**Formation energy and density of states near the Fermi level of crystals of two elements**

Listed here are 9 crystals of two elements together with their formation energy and density of states near the Fermi level, each value having been calculated at the PBEsol level in GPAW 26.7.0.

| crystal | structure | formation energy (eV/atom) | DOS within 0.2 eV of the Fermi level (states/eV per atom) |
|---|---|---|---|
| Si7C | Cm | 0.200 | 0.10 |
| NbN | WC type | -1.364 | 0.12 |
| InCu | CsCl type | 0.122 | 0.39 |
| Ga4Ni3 | C2/m | -0.320 | 0.46 |
| GePb3 | C2/m | 0.105 | 0.54 |
| CuS | zinc blende | -0.221 | 0.79 |
| AuPd | NiAs type | 0.424 | 1.08 |
| V3Zn | Pmm2 | 0.108 | 1.22 |
| Co5Ir | Cmmm | 0.050 | 1.42 |

Within this set, the formation energy does not follow the density of states near the Fermi level in any recognizable way. The extremes of the formation energy in this set are AuPd, at 0.424 eV/atom, and NbN, at -1.364 eV/atom, the former being the highest and the latter the lowest.